## Calculated Poisson's ratio, formation energy and volume per atom for crystals of space group Cm

The 12 crystals of space group Cm in this table are compared by Poisson's ratio, formation energy and volume per atom. The calculations used MACE-MPA-0 and were run in MACE.

```
crystal,Poisson's ratio,formation energy (eV/atom),volume per atom (Å³)
Ta3Nb4VC8,0.3799,-0.21,11.48
MgZn5O6,0.3568,-1.77,12.37
Sc4HfSi2GeO14,0.3337,-3.23,12.84
TaNb2CoRu8,0.3249,-0.14,14.73
KZrTiSnO6,0.3250,-2.52,20.98
Al3AsP2,0.3113,-0.58,21.48
Al2InBAs4,0.3141,-0.11,22.64
AlGaSe3,0.3306,-0.63,23.12
AlIn5P6,0.3127,-0.29,25.59
Zn2CdTe2S,0.3095,-0.54,28.28
Al2GaInSb4,0.2927,-0.15,31.30
ZnCdHgTe3,0.3227,-0.39,34.35
```

Sorted by Poisson's ratio, the crystals fall roughly into the reverse order by volume per atom. A higher Poisson's ratio usually comes with a smaller volume per atom. The tendency does not hold for ZnCdHgTe3 and Al3AsP2. The Poisson's ratio of ZnCdHgTe3, 0.3227, is higher than that of Al3AsP2, 0.3113, but its volume per atom, 34.35 Å³, is larger than the 21.48 Å³ of Al3AsP2.